### Calculated distance to the site's neighbours, substitution energy and change in volume per atom for point defects in crystals that contain platinum

In this section we compare 10 point defects in crystals that contain platinum. With PBEsol in VASP, we calculate their distance to the site's neighbours, substitution energy and change in volume per atom, which the table lists.

```
crystal     crystal structure                                                                defect  mean distance to neighbours (Å)  substitution energy (eV)  change in volume (%)
LaPt5                  P6/mmm                                            Sr-doped, cell of 36 atoms                           3.3562                     1.391                   0.1
Al2Pt                  I4/mmm     Pd-doped, +1% biaxial strain in the (001) plane, cell of 24 atoms                           2.5641                     0.796                   0.0
ZrTiPt2Si2             Pmn2_1                                            Ge-doped, cell of 24 atoms                           2.6436                     0.626                   0.7
PtSn2                fluorite                                            Pb-doped, cell of 24 atoms                           2.8808                     0.517                   0.7
Ga3Pt5                   Cmmm                                            Si-doped, cell of 32 atoms                           2.7419                     0.342                   0.2
Pt4TeSe4S3               P3m1                                            As-doped, cell of 36 atoms                           2.5252                     0.298                  -0.8
PtIr7                    Cmmm                                            Pd-doped, cell of 32 atoms                           2.7211                     0.129                  -0.1
PdPtGe                  P-62m                                            Ga-doped, cell of 27 atoms                           2.6256                    -0.191                  -0.1
TlPt5Si                P4/mmm  In-doped, +2.25% biaxial strain in the (001) plane, cell of 28 atoms                           2.8629                    -1.356                  -0.4
HgPt3              Cu3Au type                                            Ga-doped, cell of 32 atoms                           2.7646                    -1.755                  -1.0
```

As a rule, the table shows a larger change in volume per atom for crystals whose substitution energy is higher. Compared with Pb-doped PtSn2, Sr-doped LaPt5 goes against the trend. It has a higher substitution energy, 1.391 eV instead of 0.517 eV, and still its change in volume per atom of 0.1 % is smaller than the 0.7 % of Pb-doped PtSn2. Pd-doped Al2Pt and Si-doped Ga3Pt5 also break the trend. The substitution energy of Pd-doped Al2Pt is higher (0.796 eV versus 0.342 eV), yet Pd-doped Al2Pt has a smaller change in volume per atom, 0.0 % against 0.2 %.

These energies describe neutral defects, with atoms exchanged with the pure elements.